### Results for crystals that contain selenium, transverse speed of sound and elastic constant C12

For 12 crystals that contain selenium I computed the transverse speed of sound and elastic constant C12 with PBEsol in the unnamed plane-wave code, and the results are collected in the table below. The mean atomic mass in the table is not a calculated result but follows directly from the formula.

\begin{tabular}{lrrr}
\hline
crystal & transverse speed of sound (km/s) & mean atomic mass (u) & C12 (GPa) \\
\hline
Tl3BiSe3 (R3m) & 1.00 & 151 & 14 \\
Pb4Te3Se (R3m) & 1.65 & 161 & 20 \\
Zn3Te2Se (I-4m2) & 2.12 & 88 & 26 \\
Sn3SeS2 (P-3m1) & 2.33 & 83 & 30 \\
Mg2Cd3Se5 (I-4m2) & 1.79 & 78 & 31 \\
Mg4BeSe5 (I-4) & 2.36 & 50 & 39 \\
ZnCdHgSe3 (P3m1) & 1.63 & 103 & 41 \\
Hg4Se3S (P3m1) & 1.34 & 134 & 46 \\
Hg2SeS (P3m1) & 1.37 & 128 & 48 \\
AlCd2AuSe4 (I-42m) & 1.61 & 96 & 53 \\
BeAg2SnSe4 (I-4) & 1.80 & 82 & 54 \\
ZrSe (NiAs type) & 3.30 & 85 & 93 \\
\hline
\end{tabular}

On the whole, a higher mean atomic mass goes along with a lower transverse speed of sound in this set. One pair that goes against the trend is Pb4Te3Se and Hg2SeS. The mean atomic mass is 161 u for Pb4Te3Se and 128 u for Hg2SeS, while the transverse speed of sound is 1.65 km/s and 1.37 km/s, so the transverse speed of sound of Pb4Te3Se is higher despite its higher mean atomic mass.